Calculated refractive index, birefringence and band gap for crystals that contain oxygen

For this exercise we calculated the refractive index, birefringence and band gap of 6 crystals that contain oxygen with PBE+D3(BJ), using Quantum ESPRESSO, and collected the results in the table. Before the calculations, all structures were relaxed with a different method, PBEsol. The mean atomic mass is included for comparison. It is taken from the formula and does not depend on the calculations.

<table>
<tr><th>crystal</th><th>long-wavelength refractive index</th><th>birefringence, extraordinary less ordinary index</th><th>mean atomic mass (u)</th><th>band gap (eV)</th></tr>
<tr><td>La2O3 (P-3m1)</td><td>2.2</td><td>-0.0183</td><td>65</td><td>3.89</td></tr>
<tr><td>LaClO (P4/nmm)</td><td>2.1</td><td>-0.0521</td><td>63</td><td>4.09</td></tr>
<tr><td>KClO3 (R3m)</td><td>1.6</td><td>-0.1238</td><td>25</td><td>5.06</td></tr>
<tr><td>KBrO3 (R3m)</td><td>1.7</td><td>-0.1434</td><td>33</td><td>3.59</td></tr>
<tr><td>LaIO (P4/nmm)</td><td>2.2</td><td>-0.1619</td><td>94</td><td>3.33</td></tr>
<tr><td>KIO3 (R3m)</td><td>2.0</td><td>-0.1655</td><td>43</td><td>2.20</td></tr>
</table>

A clean trend appears in KClO3 1.6, KBrO3 1.7, KIO3 2.0: with each step down the group, the refractive index rises. Compare the refractive index with the mean atomic mass: where one is higher, the other is usually higher too. The 3 crystals that contain potassium have a mean refractive index of 1.8, the others one of 2.2.

One should expect band gaps from PBE+D3(BJ) to be somewhat smaller than measured band gaps.